Films with (110) faces: work function and surface energy

The table holds calculated work function and surface energy of 9 films with (110) faces. Method: PBE. Program: VASP 6.6.1.

| crystal | crystal structure | film | work function (eV) | surface energy (J/m²) |
|---|---|---|---|---|
| CsRb(110) | CsCl type | 12.2 Å | 2.145 | 0.072 |
| NaLiGaH2(110) | I4mm | 8.5 Å | 2.201 | 0.202 |
| In(110) | I4/mmm | 14.6 Å | 3.848 | 0.327 |
| Li(110) | bcc | 4.9 Å | 3.380 | 0.485 |
| GeSiC2(110) | P4/mmm | 6.4 Å | 4.451 | 0.798 |
| Nb4PBr(110) | P4mm | 4.8 Å | 4.105 | 0.989 |
| TiTaRu2(110) | Heusler | 4.4 Å | 4.299 | 2.139 |
| NbMn2Al(110) | Heusler | 6.4 Å | 4.612 | 2.229 |
| TaW(110) | CsCl type | 11.5 Å | 4.753 | 2.836 |

Where the surface energy is higher, the work function is mostly larger too. Li(110) does not follow this. Its surface energy is higher than that of In(110), 0.485 J/m² against 0.327 J/m². Yet its work function is smaller: 3.380 eV against 3.848 eV.